The following table contains calculated values of the Debye temperature, formation energy and longitudinal speed of sound for 16 crystals that contain nickel. The calculations were performed in the unnamed plane-wave code with HSE06.

| crystal | structure | elastic Debye temperature (K) | formation energy (eV/atom) | longitudinal speed of sound (km/s) |
|---|---|---|---|---|
| Nb2Al3Ni | P6_3/mmc | 597.0 | −0.591 | 7.354 |
| Ni2Mo | Immm | 483.7 | 0.062 | 6.387 |
| CrNi4 | I4/m | 483.5 | 0.448 | 6.302 |
| VNi4Mo | Pmmm | 478.4 | −0.035 | 6.384 |
| Zn2Ni6C | Fm-3m | 474.9 | −0.147 | 5.942 |
| VCrNi8 | P4/m | 473.0 | 0.209 | 6.245 |
| Ti4NiPt3Ge4 | P-43m | 373.3 | −0.961 | 5.411 |
| NiPd2Sn | P4/mmm | 335.5 | −0.474 | 4.862 |
| InNiCuPd | Pmmm | 332.9 | −0.304 | 4.709 |
| NiCuPdSn | Pmmm | 323.6 | −0.316 | 4.734 |
| In2Ni6C | Fm-3m | 314.9 | −0.118 | 4.923 |
| InNiSn | half-Heusler | 286.2 | −0.236 | 4.294 |
| NiCuPdSb | Pmmm | 281.4 | −0.248 | 4.478 |
| Sr2NiCuSb2 | P-6m2 | 249.3 | −0.781 | 4.011 |
| GaNi4Ge3 | Im-3m | 219.8 | −0.178 | 4.557 |
| InNi4Ge3 | Im-3m | 204.6 | −0.072 | 4.342 |

At 7.354 km/s, the longitudinal speed of sound of Nb2Al3Ni is the highest in this set. That of Sr2NiCuSb2, at 4.011 km/s, is the lowest. The data indicate that Debye temperature and longitudinal speed of sound tend to increase together. A higher Debye temperature is mostly accompanied by a higher longitudinal speed of sound. This does not hold for InNiSn and GaNi4Ge3. The Debye temperature is 286.2 K for InNiSn and 219.8 K for GaNi4Ge3, whereas the longitudinal speed of sound is 4.294 km/s for InNiSn and 4.557 km/s for GaNi4Ge3, so that the longitudinal speed of sound of InNiSn is lower. Separating the 4 crystals that contain copper from the rest gives mean longitudinal speeds of sound of 4.483 km/s and 5.584 km/s, respectively. It should be kept in mind that these calculations do not show whether every crystal listed can be made. Some are known only on paper.